For 9 sheets that contain tellurium, the mean nearest-neighbour distance and effective hole mass were calculated with r2SCAN+D3(BJ) in the unnamed plane-wave code. The values are given below.

```
crystal            form  mean nearest-neighbour distance (Å)  hole mass (mₑ)
Bi3SbTe6       3 layers                                3.056           0.442
ThTe3          2 layers                                2.975           1.083
GeBiTe3        4 layers                                2.668           0.795
GaInTeSe       3 layers                                2.633           2.022
SiBiTe3    single layer                                2.605           0.816
MoTeSe     single layer                                2.598           0.761
YSiTe3     single layer                                2.592           0.261
Mo3TeSeS4      3 layers                                2.444           1.404
GaTeCl         2 layers                                2.330           0.326
```

Of all entries, the mean nearest-neighbour distance is largest for Bi3SbTe6, at 3.056 Å, and smallest for GaTeCl, at 2.330 Å. No clear relation between the mean nearest-neighbour distance and the effective hole mass is seen in this table. GaInTeSe and SiBiTe3 have nearly the same mean nearest-neighbour distance (2.633 Å and 2.605 Å) but clearly different effective hole masses (2.022 mₑ and 0.816 mₑ).